We calculated the net spin moments per atom of 16 crystals of two elements with revPBE, using FLEUR, and collected the results in this table. The crystal structures were relaxed with PBEsol before these calculations. The mean atomic mass is taken from the formula rather than from the calculations.

| crystal | mean atomic mass (u) | net moment per atom (μB) |
|---|---|---|
| CrSb2 (Pnnm) | 98.51 | 0.7 |
| MnPt (P4/mmm) | 125.01 | 0.0 |
| Fe3Ni (Cu3Au type) | 56.56 | 1.6 |
| LuNi5 (P6/mmm) | 78.07 | 0.2 |
| MnSe2 (Pa-3) | 70.96 | 0.3 |
| TiBr2 (fluorite) | 69.22 | 0.7 |
| Fe2Ni (antifluorite) | 56.79 | 2.1 |
| CrFe (CsCl type) | 53.92 | 0.9 |
| MnS2 (Pa-3) | 39.69 | 0.3 |
| NiAg (P4/mmm) | 83.28 | 0.2 |
| MnNi (P4/mmm) | 56.82 | 0.0 |
| CrN (I4/mmm) | 33.00 | 0.0 |
| MnHg (CsCl type) | 127.76 | 0.0 |
| CeB6 (Pm-3m) | 29.28 | 0.1 |
| Ni7Cu (Fm-3m) | 59.30 | 0.5 |
| MnTe2 (Pa-3) | 103.38 | 0.4 |

Fe3Ni and MnNi have nearly the same mean atomic mass (56.56 u and 56.82 u), but clearly different values of net spin moment per atom: 1.6 μB and 0.0 μB. For this set, the mean atomic mass and the net spin moment per atom look largely unrelated.